The table lists the densities of states near the Fermi level of 14 crystals that contain germanium, calculated with r2SCAN+rVV10 in VASP. The crystal structures were relaxed beforehand with PBE+D3(BJ). The mean atomic mass is not a calculated result but follows from the formula.

```
crystal	mean atomic mass (u)	DOS within 0.2 eV of the Fermi level (states/eV per atom)
Ge2TeSeS2 (P3m1)	69.33	0.381
WGe2 (I4/mmm)	109.70	0.209
GePbAs2 (R3m)	107.42	0.114
CoAg2GeO4 (P-3m1)	51.41	0.303
GeSeS (P3m1)	61.22	0.160
GeTe2 (P4_2/nmc)	109.28	0.296
Ni2Pt3Si3Ge2 (Cmmm)	93.21	0.373
VGaGe2 (R3m)	66.48	0.654
MgGeI2O2 (Pmm2)	63.79	0.344
VGeBC (R3m)	36.60	0.548
Co3Ni2Si3Ge2 (Cmmm)	52.37	0.326
Ge2Se3S (P3m1)	69.04	0.138
CdGeP2 (R3m)	61.75	0.223
GeSeS (P-3m1)	61.22	0.146
```

Of all entries, VGaGe2 reaches the highest density of states near the Fermi level (0.654 states/eV per atom) and GePbAs2 the lowest (0.114 states/eV per atom). The density of states near the Fermi level does not follow the mean atomic mass in any clear way here. The mean atomic mass barely differs between Ge2TeSeS2 (69.33 u) and Ge2Se3S (69.04 u), while the density of states near the Fermi level does: 0.381 states/eV per atom against 0.138 states/eV per atom.